Calculated values of lattice parameter c, lattice parameter b and density of states near the Fermi level across crystals of space group Cmmm that contain carbon

The table below lists the lattice parameter c, lattice parameter b and density of states near the Fermi level of 6 crystals of space group Cmmm that contain carbon, calculated with SCAN+rVV10 in VASP 6.6.1.

| crystal | c (Å) | b (Å) | DOS within 0.2 eV of the Fermi level (states/eV per atom) |
|---|---|---|---|
| Zr3NbC4 | 3.2777 | 9.269 | 0.2 |
| Zr3TaC4 | 3.2704 | 9.254 | 0.2 |
| Ti4C3 | 3.0553 | 8.580 | 0.4 |
| Mo4C3 | 3.0086 | 8.549 | 0.4 |
| W4C3 | 2.9947 | 8.600 | 0.3 |
| V4C3 | 2.9042 | 8.200 | 0.6 |

Sorting the table by lattice parameter c shows the lattice parameter b generally increasing as well, with some exceptions. Compare Ti4C3 with W4C3: the former has the larger lattice parameter c, at 3.0553 Å against 2.9947 Å, but its lattice parameter b of 8.580 Å is smaller than the 8.600 Å of W4C3. Of the crystals listed, Zr3NbC4 has the largest lattice parameter c (3.2777 Å) and V4C3 the smallest (2.9042 Å).